Crystals that contain tin: effective electron mass and band gap

What follows are the calculated effective electron mass and band gap of 11 crystals that contain tin. The method was AM05, and the program was VASP. The geometries used here were relaxed in advance with PBEsol. The mean atomic mass needs no simulation. Each formula determines it.

| crystal | structure | mean atomic mass (u) | electron mass (mₑ) | band gap (eV) |
|---|---|---|---|---|
| SiGeSn2O6 | R3 | 43.4 | 0.866 | 2.09 |
| Sr2ZrSnO6 | P4/m | 48.1 | 0.444 | 3.39 |
| Li2WSnO6 | P4/m | 41.2 | 0.400 | 2.24 |
| Al2SnO5 | Cmcm | 31.6 | 0.388 | 3.34 |
| SnO2 | P6_422 | 50.2 | 0.364 | 2.06 |
| Si4Ge3SnC8 | R3m | 34.1 | 0.328 | 1.21 |
| Si4GeSn3C8 | R3m | 39.8 | 0.319 | 0.87 |
| SnSiO4 | I4_1md | 35.1 | 0.285 | 2.47 |
| SiGe2SnO8 | P-1 | 35.0 | 0.264 | 1.87 |
| SiGeSn2O8 | P-1 | 38.8 | 0.246 | 1.63 |
| GeSn2N4 | P2_1/m | 52.3 | 0.136 | 0.63 |

Crystals with a larger effective electron mass tend to have a larger band gap as well. SiGeSn2O6 and Al2SnO5 go against this tendency. SiGeSn2O6 has the larger effective electron mass, 0.866 mₑ against 0.388 mₑ. Yet its band gap is smaller, 2.09 eV against 3.34 eV. At the top of the effective electron mass scale sits SiGeSn2O6, with 0.866 mₑ. At the bottom sits GeSn2N4, with 0.136 mₑ. Measured band gaps are usually larger than those that AM05 predicts.